Computed minimum direct gap and electron affinity of films that contain oxygen

For 9 films that contain oxygen I computed minimum direct gap and electron affinity at the PBEsol level in the unnamed plane-wave code. The table gives the values.

```
crystal	crystal structure	film	minimum direct gap (eV)	electron affinity (eV)
BeO(101)	P4_2/mnm	7.0 Å	5.49	1.8
LaNbO4(101)	I4_1/a	9.7 Å	4.09	1.3
GaPO4(110)	C222_1	9.9 Å	3.96	4.2
Bi2SeO6(110)	Ccce	10.7 Å	2.58	4.0
SiO2(100)	P4_32_12	12.6 Å	2.50	4.4
TiO2(100)	Pbcn	9.1 Å	2.44	5.3
ScInO3(11-20)	R3c	8.1 Å	2.09	4.5
Mg2ZnCdO4(11-20)	P3m1	5.0 Å	1.84	3.8
GeO2(110)	rutile	9.4 Å	1.37	6.3
```

The largest value of electron affinity in this set, 6.3 eV, is that of GeO2(110). The smallest, 1.3 eV, is that of LaNbO4(101). On the whole, a larger minimum direct gap goes with a smaller electron affinity in this table. This does not hold for SiO2(100) and Mg2ZnCdO4(11-20). Although SiO2(100) has the larger minimum direct gap (2.50 eV against 1.84 eV), its electron affinity of 4.4 eV is larger than that of Mg2ZnCdO4(11-20), 3.8 eV.